# Transverse speed of sound, maximum zone-centre phonon frequency without LO shift and shear modulus of crystals that contain scandium

Each of the 9 crystals that contain scandium below appears with its transverse speed of sound, maximum zone-centre phonon frequency without LO shift and shear modulus. The values come from calculations with PET-OMat-S in UPET.

```
crystal	transverse speed of sound (km/s)	max. phonon at Γ, no LO shift (cm⁻¹)	shear modulus (GPa)
ScAlAs2 (R3m)	2.073	320.8	15.1
CuScO2 (R-3m)	3.212	670.1	46.1
ScAlBi2O6 (R3)	2.703	671.3	55.9
Sc3Al3Ga2Ir (P-62m)	3.449	359.0	67.4
ScAl2GaN4 (I-4)	4.493	662.5	79.2
Sc2Fe3Ru3C2 (P-4m2)	3.573	690.2	99.1
Sc3Al2InN6 (C2)	5.055	649.0	127.2
Sc2GaN3 (I4/mmm)	5.077	639.1	129.9
Sc2ZrN3 (P-3m1)	5.425	557.3	155.2
```

We find no clear connection between the transverse speed of sound and the maximum zone-centre phonon frequency without LO shift among these crystals. At the top of the range in maximum zone-centre phonon frequency without LO shift stands Sc2Fe3Ru3C2 with 690.2 cm⁻¹. At the bottom stands ScAlAs2 with 320.8 cm⁻¹.